Using VASP 6.6.1, the volume per atom and density of 12 crystals that contain lead were calculated with PBEsol. The results are set out in the table below. The mean atomic mass needs no calculation of this kind, since it follows from the formula alone.

| crystal | structure | volume per atom (Å³) | density (g/cm³) | mean atomic mass (u) |
|---|---|---|---|---|
| MgPbF4 | P4/mmm | 13.326 | 6.39 | 51.2 |
| TiNbPb2O6 | I4mm | 12.630 | 8.56 | 65.1 |
| SiSnPbC | Pm | 22.385 | 6.79 | 91.5 |
| CuPb2N2 | I4/mmm | 16.513 | 10.18 | 101.2 |
| ZnPbSe2 | I4/mcm | 22.741 | 7.86 | 107.6 |
| Ru2SiPb | P2_1 | 15.937 | 11.39 | 109.4 |
| La6ZnPbC2 | P4/mmm | 27.132 | 6.92 | 113.0 |
| ZnPdRuPb | P4mm | 16.068 | 12.40 | 120.0 |
| MgSn2PbTe4 | P2/m | 30.524 | 6.66 | 122.4 |
| Pb4TeSe3 | C2/m | 29.598 | 8.37 | 149.2 |
| Pb3TeSe2 | P2_1/m | 29.989 | 8.37 | 151.2 |
| AgPb | CsCl type | 22.878 | 11.43 | 157.5 |

As a rule, though not always, the crystals whose mean atomic mass is higher are also those whose volume per atom is larger. Not every pair fits, however. For Ru2SiPb and SiSnPbC the mean atomic mass is 109.4 u and 91.5 u, and the volume per atom is 15.937 Å³ and 22.385 Å³, so the higher mean atomic mass here goes with the smaller volume per atom. The 3 crystals that contain tellurium have a mean volume per atom of 30.037 Å³, the others one of 18.846 Å³. The largest volume per atom in the table belongs to MgSn2PbTe4, at 30.524 Å³, and the smallest to TiNbPb2O6, at 12.630 Å³.